Let's look at 15 films that contain nitrogen. We use GPAW 26.7.0 with HSE06@PBE to calculate their ionisation energy, electron affinity and band gap, and the table sums them up. The structures we start from come out of an earlier relaxation with r2SCAN, not with the method used here.

```
crystal        crystal structure    film  ionisation energy (eV)  electron affinity (eV)  band gap (eV)
YN(001)                rock salt  12.3 Å                   3.930                   2.575           1.36
CaLiN(010)                  Pnma   5.4 Å                   4.019                   2.529           1.49
Li4HN(110)                I4_1/a   5.1 Å                   4.142                   1.499           2.64
MgGeN2(11-20)                R3m   9.6 Å                   5.761                   3.829           1.93
AlB3P2N2(010)                 Cm   4.6 Å                   5.853                   4.545           1.31
InAlN2(010)                   Cm   5.0 Å                   5.957                   4.156           1.80
GaBN2(11-20)                P3m1   4.3 Å                   6.060                   3.292           2.77
AlGa2N3(100)                Imm2   4.7 Å                   6.250                   3.716           2.53
BaCSNCl(010)              P2_1/m   9.3 Å                   6.419                   1.167           5.25
Na3PN2O6(010)               Imm2  15.7 Å                   6.498                   2.335           4.16
Ge2SiN4(010)              P2_1/m   7.6 Å                   6.716                   4.454           2.26
NaCNO(11-20)                 R3m   8.6 Å                   7.121                   1.274           5.85
BN(110)              zinc blende   3.8 Å                   7.155                   5.209           1.95
ZrBN2Cl(100)               I-4m2   7.8 Å                   7.209                   3.307           3.90
Si2N2O(010)               Cmc2_1  11.1 Å                   7.477                   2.845           4.63
```

If we compare any two crystals, the one with the higher ionisation energy most often has the larger band gap as well. Not every pair follows it. BN(110) has an ionisation energy of 7.155 eV and GaBN2(11-20) one of 6.060 eV, but the band gap of BN(110) is 1.95 eV, which is smaller than the 2.77 eV of GaBN2(11-20). Compare NaCNO(11-20) and BN(110). Their ionisation energy is nearly equal (7.121 eV and 7.155 eV), while their band gap is clearly apart (5.85 eV and 1.95 eV).